For each of 10 point defects in crystals that contain indium, the table gives the density of states near the Fermi level and maximum shift of a host atom as calculated with PBEsol in the unnamed code.

```json
[
  {"crystal": "In2Ir", "crystal structure": "antifluorite", "defect": "Ir interstitial, cell of 25 atoms", "DOS within 0.4 eV of the Fermi level (states/eV per atom)": 0.434, "max. shift of a host atom (Å)": 0.1},
  {"crystal": "Nb15In", "crystal structure": "Pm-3m", "defect": "Nb vacancy (site 4 of 4), cell of 31 atoms", "DOS within 0.4 eV of the Fermi level (states/eV per atom)": 1.092, "max. shift of a host atom (Å)": 0.1},
  {"crystal": "Ga3In5Ir4", "crystal structure": "P-43m", "defect": "H interstitial, cell of 49 atoms", "DOS within 0.4 eV of the Fermi level (states/eV per atom)": 0.462, "max. shift of a host atom (Å)": 0.1},
  {"crystal": "Ca2In8Ag", "crystal structure": "P4/mmm", "defect": "In vacancy (site 2 of 3), cell of 32 atoms", "DOS within 0.4 eV of the Fermi level (states/eV per atom)": 0.432, "max. shift of a host atom (Å)": 0.2},
  {"crystal": "In4Te3", "crystal structure": "R-3m", "defect": "In vacancy (next to 3 In and 3 Te), cell of 27 atoms", "DOS within 0.4 eV of the Fermi level (states/eV per atom)": 0.421, "max. shift of a host atom (Å)": 0.2},
  {"crystal": "In5CuSe8", "crystal structure": "F-43m", "defect": "In vacancy (4-fold site), cell of 27 atoms", "DOS within 0.4 eV of the Fermi level (states/eV per atom)": 0.563, "max. shift of a host atom (Å)": 0.2},
  {"crystal": "Li4InAg2Bi", "crystal structure": "R3m", "defect": "Bi-on-Li antisite (site 4 of 4), cell of 32 atoms", "DOS within 0.4 eV of the Fermi level (states/eV per atom)": 0.243, "max. shift of a host atom (Å)": 0.3},
  {"crystal": "MnInO3", "crystal structure": "P6_3/mmc", "defect": "Mn vacancy, cell of 29 atoms", "DOS within 0.4 eV of the Fermi level (states/eV per atom)": 0.119, "max. shift of a host atom (Å)": 0.4},
  {"crystal": "GaIn3Sb2As2", "crystal structure": "Pm", "defect": "In interstitial, cell of 33 atoms", "DOS within 0.4 eV of the Fermi level (states/eV per atom)": 0.403, "max. shift of a host atom (Å)": 1.6},
  {"crystal": "InN", "crystal structure": "rock salt", "defect": "F interstitial, cell of 33 atoms", "DOS within 0.4 eV of the Fermi level (states/eV per atom)": 0.246, "max. shift of a host atom (Å)": 1.8}
]
```

On the whole, the density of states near the Fermi level falls as the maximum shift of a host atom rises. The In vacancy in In5CuSe8 and the Ir interstitial in In2Ir run against this: the In vacancy in In5CuSe8 has the larger maximum shift of a host atom (0.2 Å against 0.1 Å), yet its density of states near the Fermi level is higher, 0.563 states/eV per atom against 0.434 states/eV per atom.